### Minimum direct gaps of crystals of space group Amm2

We calculated the minimum direct gaps of 19 crystals of space group Amm2 at the HSE06 level with VASP 6.6.1. The values are listed in the table below. All calculations used structures that had been relaxed beforehand with r2SCAN. Unlike the other columns, the mean atomic mass is obtained from the formula alone and not from the calculations.

| crystal | mean atomic mass (u) | minimum direct gap (eV) |
|---|---|---|
| B4AsP3 | 26 | 1.98 |
| B4SbP3 | 32 | 1.22 |
| Zr3SiO8 | 36 | 5.16 |
| KScSn2O6 | 42 | 3.88 |
| TiSnO3 | 43 | 2.85 |
| Zr2HfSiO8 | 43 | 5.22 |
| B4BiP3 | 43 | 0.78 |
| Al2GaInP4 | 45 | 2.20 |
| AlAgS2 | 50 | 1.09 |
| Al2In2AsP3 | 56 | 2.21 |
| PbTiO3 | 61 | 3.57 |
| NbAlPb2O6 | 63 | 2.50 |
| ScNbPb2O6 | 65 | 3.86 |
| Hf3SnO8 | 65 | 4.74 |
| KHf2BiO6 | 70 | 5.29 |
| Al2In2BiP3 | 73 | 0.70 |
| HfTiPb2O6 | 74 | 3.85 |
| TaPb2BiO6 | 90 | 2.84 |
| CdCu4HgSn2Te8 | 114 | 0.42 |

The minimum direct gap and the mean atomic mass do not appear to be correlated in any obvious way for these crystals.

The calculations say nothing about whether all of these crystals can be made. Some of them have so far been described only on paper.